To get a feel for how such data can be read, we start from a table of 8 crystals of space group P2/m that contain rhodium. Their minimum optical phonon frequency and volume per atom were calculated with MACE-MPA-0 in MACE.

```
crystal      min. optical phonon at Γ (cm⁻¹)  volume per atom (Å³)
Pt3RhO8                               100.60                11.057
Ta3RhO8                                53.50                12.076
Al6Co2RhRu3                           124.28                12.997
Co2RhIr                              -133.61                13.362
Co4PdPt2Rh                             22.25                13.459
Co2PtRh                              -104.28                13.747
MnRhP4                                168.14                13.964
AgAuRh2                                59.74                15.873
```

Reading down the column, we find that the minimum optical phonon frequency is highest for MnRhP4, at 168.14 cm⁻¹, and lowest for Co2RhIr, at -133.61 cm⁻¹. The minimum optical phonon frequency and the volume per atom do not seem to follow each other in any clear way for the crystals listed. Averaged over the 4 crystals that contain cobalt, the minimum optical phonon frequency is -22.84 cm⁻¹. For all the other crystals, the average is 95.49 cm⁻¹. Here is a point that often confuses beginners. When a table of phonon frequencies shows a negative number, it is reporting an imaginary frequency, and an imaginary frequency means that the structure is not stable in the form shown.